How films that contain oxygen differ in electron affinity, ionisation energy and minimum direct gap

Here are 10 films that contain oxygen, with their electron affinity, ionisation energy and minimum direct gap as calculated with PBE+D3(BJ) using Quantum ESPRESSO. The atoms sit where a prior relaxation with PBEsol placed them.

| crystal | crystal structure | film | electron affinity (eV) | ionisation energy (eV) | minimum direct gap (eV) |
|---|---|---|---|---|---|
| GeO2(0001) | P3_221 | 9.5 Å | 4.8 | 8.2 | 3.461 |
| SiGeO4(001) | P2_1/c | 9.4 Å | 4.5 | 7.1 | 2.664 |
| ZnO(10-10) | wurtzite | 5.6 Å | 4.5 | 5.8 | 1.340 |
| CaLi2GeO4(100) | I-42m | 12.8 Å | 3.4 | 7.0 | 3.613 |
| Al2O3(10-11) | R-3c | 5.9 Å | 3.1 | 8.2 | 5.037 |
| MgSiO3(100) | C2/m | 18.5 Å | 3.1 | 7.7 | 4.737 |
| MgZnO2(010) | Pmmn | 8.5 Å | 2.9 | 5.2 | 2.408 |
| RbSO2F(001) | P2_1/m | 6.8 Å | 1.9 | 6.3 | 4.473 |
| Ba2CaB2O6(100) | C2/m | 12.6 Å | 1.0 | 4.0 | 2.956 |
| BaSrO4(100) | Pmn2_1 | 10.1 Å | 1.0 | 3.4 | 2.388 |

Where the ionisation energy is higher, the electron affinity is mostly larger too. Al2O3(10-11) and ZnO(10-10) go against this tendency. Al2O3(10-11) has the higher ionisation energy (8.2 eV against 5.8 eV), yet its electron affinity is smaller than that of ZnO(10-10): 3.1 eV compared with 4.5 eV. On average, the electron affinity comes to 4.2 eV for the 3 crystals that contain germanium, and to 2.5 eV for the rest.